Calculated here with PBEsol in FLEUR: band gaps of 9 crystals that contain calcium, one row per crystal. Before these calculations, all crystal structures had been relaxed with HSE06. Unlike the other columns, the mean atomic mass was not obtained from the calculations. It follows from the formula. Band gaps calculated with PBEsol are usually smaller than measured ones.

| crystal | structure | band gap (eV) | mean atomic mass (u) |
|---|---|---|---|
| CaF2 | fluorite | 7.1 | 26 |
| Ca2ZrO4 | I4/mmm | 3.1 | 34 |
| SrCaF4 | P4/mmm | 6.8 | 34 |
| SrCaO2 | P-3m1 | 3.0 | 40 |
| Ca3PbF8 | Pm-3m | 5.0 | 40 |
| Ca2Mg4Se3S3 | P2/m | 2.5 | 43 |
| BaCaSn2O6 | P4/mmm | 1.3 | 51 |
| CaMg2Se3 | P-3m1 | 2.3 | 54 |
| CaSn2PbO6 | P4/mmm | 1.6 | 58 |

- The largest band gap in the table belongs to CaF2 (7.1 eV), the smallest band gap to BaCaSn2O6 (1.3 eV).
- There is a general tendency for a higher mean atomic mass to come with a smaller band gap.
- Compared with Ca2ZrO4, Ca3PbF8 has a higher mean atomic mass, 40 u against 34 u, and nevertheless a larger band gap, 5.0 eV against 3.1 eV.
- Mean band gap: 6.3 eV for the 3 crystals that contain fluorine, 2.3 eV for all others.